# Survey of volume per atom and density in crystals of three elements

Calculations with PET-MAD-S 1.6 in UPET gave the volume per atom and density of the 15 crystals of three elements shown below.

| crystal | structure | volume per atom (Å³) | density (g/cm³) |
|---|---|---|---|
| Li7Au2N3 | R-3m | 11.544 | 5.808 |
| GeSnO3 | cubic perovskite | 12.944 | 6.141 |
| AlInBi2 | P-4m2 | 35.196 | 6.602 |
| TaNb2N3 | P3m1 | 12.997 | 8.704 |
| ZnCd4Te5 | R3m | 33.821 | 5.661 |
| Ti2MoSi6 | C222 | 13.569 | 4.898 |
| TaVC2 | R-3m | 10.044 | 10.577 |
| InAgAu2 | Pmm2 | 18.873 | 13.563 |
| Y2AlSi2 | Immm | 20.294 | 4.271 |
| Si3GeO8 | C2 | 14.387 | 2.740 |
| HfSnS4 | Cmmm | 22.752 | 5.175 |
| HfNbP2 | P6_3mc | 17.092 | 8.096 |
| Cd5Hg3Te8 | Cm | 35.318 | 6.420 |
| Sr2Ta2O7 | Fd-3m | 13.718 | 7.143 |
| ZnHF | half-Heusler | 9.707 | 4.869 |

The density and the volume per atom show no evident connection here. The density follows from two quantities: the mean atomic mass in u and the volume per atom in Å³. Their ratio, multiplied by 1.6605, is the density in g/cm³. For the 3 entries that contain silicon, the mean density comes to 3.970 g/cm³. For the rest it is 7.397 g/cm³. The density ranges from 2.740 g/cm³ for Si3GeO8 to 13.563 g/cm³ for InAgAu2.